## Table of crystals that contain bromine with maximum atomic spin moments

I computed maximum atomic spin moments for 11 crystals that contain bromine with PBE, using CP2K. The results are in the table. The geometries come from an earlier rev-vdW-DF2 relaxation. The mean atomic mass column comes straight from the formula.

```
crystal           max. spin moment of an atom (μB)  mean atomic mass (u)
RuAsBr (P-6m2)                                0.00                    85
NiIBr (R3m)                                   1.27                    88
Ni2BrCl3 (C2/m)                               1.48                    51
CrGaS2Br2 (Pmm2)                              3.22                    58
CrSBr (Pmmn)                                  3.24                    55
Cr2SBr2O (Pmm2)                               3.31                    52
Cr2SeBr2O (Pmm2)                              3.45                    60
Cr2TeBr2O (Pmm2)                              4.06                    68
Mn2PBr (P-6m2)                                4.26                    55
NbMnBr6 (P-31m)                               4.50                    78
MnWP2Br2 (P-6m2)                              4.78                    77
```

- The maximum atomic spin moment is largest for MnWP2Br2, with 4.78 μB, and smallest for RuAsBr, with 0.00 μB.
- The mean atomic mass and the maximum atomic spin moment show no clear connection here.
- Along the group series Cr2SBr2O 3.31 μB, Cr2SeBr2O 3.45 μB, Cr2TeBr2O 4.06 μB, the maximum atomic spin moment grows without a break.